The table lists the formation energy, density of states near the Fermi level and density of 16 crystals that contain copper, calculated with LDA in CP2K.

\begin{tabular}{lrrrr}
\hline
crystal & structure & formation energy (eV/atom) & DOS within 0.2 eV of the Fermi level (states/eV per atom) & density (g/cm³) \\
\hline
CuCl2 & fluorite & -0.303 & 1.37 & 4.172 \\
Al2Cu & P4/mmm & -0.062 & 0.27 & 4.222 \\
Al2Cu & C2/m & -0.085 & 0.30 & 4.705 \\
KYCu2O4 & Amm2 & -1.755 & 0.16 & 5.206 \\
CuSnS2 & P4mm & -0.252 & 0.33 & 5.341 \\
AlCu & R-3m & -0.139 & 0.30 & 5.833 \\
Zr2CuAgSi4 & P-4m2 & -0.503 & 0.39 & 6.231 \\
Cu4HgSe2S3 & Cm & -0.224 & 0.73 & 6.244 \\
CuSe & P4/nmm & -0.077 & 0.65 & 6.607 \\
ScCuAs2 & P4/nmm & -0.798 & 0.28 & 6.731 \\
CuSe & Pmmn & -0.056 & 0.45 & 6.784 \\
CuTe & NiAs type & 0.012 & 0.46 & 8.052 \\
NiCuSb2 & P-3m1 & -0.099 & 0.38 & 8.623 \\
NiCu2Ag & P2 & 0.138 & 0.50 & 10.008 \\
In2NiCu2Ag3 & R3m & 0.017 & 0.30 & 10.078 \\
NiCu2Ag3Bi2 & R3m & 0.261 & 0.31 & 11.289 \\
\hline
\end{tabular}

No crystal in the table exceeds the density of states near the Fermi level of CuCl2 (1.37 states/eV per atom), and none falls below that of KYCu2O4 (0.16 states/eV per atom). No clear relation between formation energy and density of states near the Fermi level is apparent in this table.